**Computed minimum direct gap and Young's modulus across crystals that contain oxygen**

The following table gives minimum direct gap and Young's modulus for each of 9 crystals that contain oxygen, as calculated at the vdW-DF-C09 level in SIESTA.

| crystal | structure | minimum direct gap (eV) | Young's modulus (GPa) |
|---|---|---|---|
| Si2CO6 | C2 | 6.304 | 143 |
| In2O3 | P-3m1 | 0.558 | 106 |
| Sr2PbO4 | I4/mmm | 1.413 | 138 |
| TiO2 | Pa-3 | 1.758 | 292 |
| ScAlBi2O6 | R3 | 1.707 | 150 |
| Ba2CaMoO6 | I4/m | 2.120 | 85 |
| Ca2SO | P4/mmm | 2.183 | 132 |
| HfO2 | I4_1/amd | 4.562 | 128 |
| La2O3 | P-3m1 | 3.902 | 139 |

Among these crystals, TiO2 has the highest Young's modulus (292 GPa), while Ba2CaMoO6 has the lowest (85 GPa). The Young's modulus does not follow the minimum direct gap in any evident way for this set of crystals.